**Calculated lattice parameter c and mean nearest-neighbour distance for crystals of space group P31m that contain arsenic**

Calculations with PBE in the unnamed plane-wave code give the lattice parameter c and mean nearest-neighbour distance of the 13 crystals of space group P31m that contain arsenic shown in the table.

<table>
<tr><th>crystal</th><th>c (Å)</th><th>mean nearest-neighbour distance (Å)</th></tr>
<tr><td>GaIn5As3P3</td><td>6.9649</td><td>2.5445</td></tr>
<tr><td>Al6As5P</td><td>6.5972</td><td>2.4415</td></tr>
<tr><td>Al3In3Sb2AsP3</td><td>7.0188</td><td>2.5549</td></tr>
<tr><td>Al2GaIn3As3P3</td><td>6.8137</td><td>2.5012</td></tr>
<tr><td>In6Sb2AsP3</td><td>7.2305</td><td>2.6448</td></tr>
<tr><td>Al3In3SbAs2P3</td><td>6.9075</td><td>2.5273</td></tr>
<tr><td>Al5GaAs6</td><td>6.6482</td><td>2.4780</td></tr>
<tr><td>Al6Sb3AsP2</td><td>6.8645</td><td>2.4856</td></tr>
<tr><td>Ga6Sb3AsP2</td><td>6.8746</td><td>2.4858</td></tr>
<tr><td>In6Sb3AsP2</td><td>7.3678</td><td>2.6766</td></tr>
<tr><td>Al6Sb3As2P</td><td>6.9055</td><td>2.5020</td></tr>
<tr><td>Al6AsP5</td><td>6.4233</td><td>2.3911</td></tr>
<tr><td>AlGa5As6</td><td>6.6681</td><td>2.4818</td></tr>
</table>

As a rule, though not without exception, a crystal with a larger mean nearest-neighbour distance also has a larger lattice parameter c. An exception: Al2GaIn3As3P3 has a larger mean nearest-neighbour distance than Al6Sb3AsP2 (2.5012 Å and 2.4856 Å), but the lattice parameter c of Al2GaIn3As3P3, 6.8137 Å, is smaller than that of Al6Sb3AsP2, 6.8645 Å.

For the 9 entries that contain aluminium, the lattice parameter c averages 6.7608 Å. For all other entries it averages 7.1094 Å. The lattice parameter c is largest for In6Sb3AsP2 and smallest for Al6AsP5, at 7.3678 Å and 6.4233 Å respectively.